I have now computed product of resistivity and mean free path and Drude plasma energy for 10 crystals with the fcc structure with PBE, running FLEUR, and the results are collected in the following table. Before these calculations, the structures had been relaxed with PBEsol.

```
crystal  resistivity × mean free path (×10⁻¹⁶ Ω m²)  Drude plasma energy (eV)
Ru                                             3.47                     10.69
Pt                                             3.46                      8.91
Co                                             4.43                      7.58
Rh                                             3.20                     10.25
Li                                             9.42                      6.64
Tc                                             3.41                     10.68
Ca                                            11.87                      4.12
Ir                                             3.68                     10.72
La                                             6.96                      6.09
Cu                                             6.52                      9.10
```

On the whole, a smaller product of resistivity and mean free path is mostly found in the crystals whose Drude plasma energy is higher. The trend fails for Ir and Rh. Ir leads in Drude plasma energy, 10.72 eV to 10.25 eV, and yet its product of resistivity and mean free path of 3.68 ×10⁻¹⁶ Ω m² is larger than the 3.20 ×10⁻¹⁶ Ω m² of Rh.